The Poisson's ratio and transverse speed of sound given below for 7 crystals that contain platinum come from calculations with PET-OMat-S in UPET 0.3.1.

| crystal | structure | Poisson's ratio | transverse speed of sound (km/s) |
|---|---|---|---|
| Co2Ni2PdPt3 | Amm2 | 0.2833 | 2.493 |
| CuPtSeO | R3m | 0.3594 | 1.915 |
| CoNiPt | P2/m | 0.3009 | 2.567 |
| Ni2Pt2W | C2/m | 0.3295 | 2.365 |
| Co4Cu5Pt3 | Pmm2 | 0.3540 | 2.142 |
| HgPt | P4/mmm | 0.3909 | 1.357 |
| VPtSi | half-Heusler | 0.4009 | 1.884 |

The Poisson's ratio is highest for VPtSi (0.4009) and lowest for Co2Ni2PdPt3 (0.2833). There is a general tendency for the transverse speed of sound to be lower where the Poisson's ratio is higher.

CoNiPt and Co2Ni2PdPt3 run against this tendency. Although the Poisson's ratio of CoNiPt is higher, 0.3009 as against 0.2833, its transverse speed of sound (2.567 km/s) is higher than that of Co2Ni2PdPt3 (2.493 km/s). Averaged over the 3 crystals that contain nickel, the Poisson's ratio is 0.3046, whereas the remaining crystals average 0.3763.